Computed gap between filled and empty levels, maximum shift of a host atom and outward shift of the neighbours across point defects in crystals that contain magnesium

This brief covers 14 point defects in crystals that contain magnesium. Their gap between filled and empty levels, maximum shift of a host atom and outward shift of the neighbours were calculated with PBEsol, run in the unnamed code.

| crystal | crystal structure | defect | gap between filled and empty levels (eV) | max. shift of a host atom (Å) | mean outward shift of neighbours (Å) |
|---|---|---|---|---|---|
| MgZn2O3 | I-4m2 | O vacancy (next to 4 Zn), −2.4% biaxial strain in the (001) plane, cell of 29 atoms | 2.3 | 0.2 | -0.230 |
| Mg5Zn2O7 | C2/m | O vacancy (next to 3 Mg and 3 Zn), cell of 55 atoms | 2.3 | 0.4 | -0.059 |
| Mg5Cd2O7 | C2/m | O vacancy (site 3 of 4), cell of 41 atoms | 1.6 | 0.7 | -0.015 |
| MgCdSeS | Pmm2 | S-on-Se antisite, cell of 32 atoms | 1.6 | 0.1 | -0.090 |
| Mg2TeS | P3m1 | S vacancy, cell of 35 atoms | 1.5 | 0.5 | -0.113 |
| MgZn4SeS4 | R3m | S vacancy (site 1 of 4), cell of 29 atoms | 1.5 | 0.5 | -0.322 |
| MgGaInTe4 | I-4 | In-on-Ga antisite, cell of 35 atoms | 1.2 | 0.2 | 0.157 |
| MgZnCd2TeS3 | Pm | Cd-on-Zn antisite, cell of 32 atoms | 1.1 | 0.2 | 0.163 |
| MgSb2O6 | P4_2/mnm | O vacancy (site 1 of 2), cell of 35 atoms | 1.0 | 0.3 | 0.009 |
| MgSnO2 | P2_1/m | Sn vacancy, cell of 31 atoms | 0.5 | 0.6 | 0.215 |
| Mg2VO3 | Immm | Mg vacancy, cell of 47 atoms | 0.0 | 0.2 | 0.130 |
| Mg2SiO4 | spinel | Mg vacancy, cell of 55 atoms | 0.0 | 0.1 | 0.094 |
| MgNiO3 | R-3 | Mg-on-Ni antisite, cell of 40 atoms | 0.0 | 0.2 | 0.138 |
| MgSiN2 | Pna2_1 | Si vacancy, cell of 31 atoms | 0.0 | 0.3 | 0.226 |

As a tendency, a larger gap between filled and empty levels goes with a smaller outward shift of the neighbours. Compare the O vacancy in Mg5Zn2O7 with the S vacancy in MgZn4SeS4: the gap between filled and empty levels is 2.3 eV against 1.5 eV, so larger for the O vacancy in Mg5Zn2O7, while the outward shift of the neighbours of the O vacancy in Mg5Zn2O7 is larger, -0.059 Å against -0.322 Å. The outward shift of the neighbours of the Si vacancy in MgSiN2 is the largest in the table, at 0.226 Å, and that of the S vacancy in MgZn4SeS4 the smallest, at -0.322 Å. Of the entries, 4 contain zinc. Their mean outward shift of the neighbours is -0.112 Å, compared with 0.075 Å for the others.